**Table of lattice parameter c, maximum zone-centre phonon frequency without LO shift and minimum direct gap for crystals of space group I-42d that contain arsenic**

With PBE in VASP, we calculate the lattice parameter c, maximum zone-centre phonon frequency without LO shift and minimum direct gap of 6 crystals of space group I-42d that contain arsenic and list them below.

```
crystal,c (Å),"max. phonon at Γ, no LO shift (cm⁻¹)",minimum direct gap (eV)
BeSiAs2,10.74,541.93,1.1
ZnSiAs2,11.06,378.02,0.9
MgSiAs2,10.82,376.73,1.3
CdSiAs2,11.10,367.58,0.4
MgSnAs2,12.08,275.67,0.4
MgHfAs2,12.00,236.98,1.7
```

The maximum zone-centre phonon frequency without LO shift and the lattice parameter c mostly move in opposite directions in this table. Compare ZnSiAs2 and MgSiAs2. The maximum zone-centre phonon frequency without LO shift of ZnSiAs2 is higher, 378.02 cm⁻¹ against 376.73 cm⁻¹, but its lattice parameter c is larger: 11.06 Å against 10.82 Å.